The table below lists the minimum direct gaps of 20 crystals that contain aluminium, calculated with HSE06@PBE in GPAW 26.7.0. The structures used here come from an earlier relaxation with PBEsol. Unlike the other columns, the mean atomic mass is not computed but simply read off from the formula.

\begin{tabular}{lrrr}
\hline
crystal & structure & minimum direct gap (eV) & mean atomic mass (u) \\
\hline
AlHO2 & Pa-3 & 7.330 & 15.0 \\
AlGaO3 & P2\_1 & 5.176 & 28.9 \\
MgAl2S4 & Pnma & 4.060 & 29.5 \\
TaAl3O7 & C222\_1 & 4.718 & 34.0 \\
Al3GaS6 & R-3 & 2.300 & 34.3 \\
YAl2InN4 & Cm & 3.053 & 39.2 \\
GaAlP2 & P2/m & 1.362 & 39.7 \\
Al2Ga3P5 & Imm2 & 2.405 & 41.8 \\
InAlN2 & Pmc2\_1 & 2.490 & 42.5 \\
AlGa5In2N8 & Cm & 2.346 & 44.8 \\
AlGa7P8 & P-4m2 & 2.228 & 47.7 \\
AlGa3In4N8 & P-4 & 1.621 & 50.5 \\
Al3Ga3As4P2 & P3m1 & 1.800 & 54.3 \\
Al2Ga2As3P & Pm & 2.067 & 56.1 \\
AlIn2P3 & I-4m2 & 2.108 & 58.3 \\
Al3Sb2P & Imm2 & 1.500 & 59.2 \\
Al2GaSb3 & Imm2 & 1.602 & 81.5 \\
Al5InSb6 & C222 & 1.760 & 81.7 \\
AlGa3Sb4 & P3m1 & 0.719 & 90.4 \\
AlInHgTe4 & I-4 & 1.667 & 121.8 \\
\hline
\end{tabular}

The largest minimum direct gap belongs to AlHO2, and the smallest to AlGa3Sb4. In general, where the mean atomic mass is higher, the minimum direct gap is smaller, with some exceptions. AlIn2P3 and GaAlP2 go against this: AlIn2P3 has a mean atomic mass of 58.3 u and GaAlP2 one of 39.7 u, but the minimum direct gap is 2.108 eV for AlIn2P3 and 1.362 eV for GaAlP2, so that of AlIn2P3 is larger. For the 3 crystals that contain oxygen, the mean minimum direct gap is 5.741 eV, while the other crystals average 2.064 eV.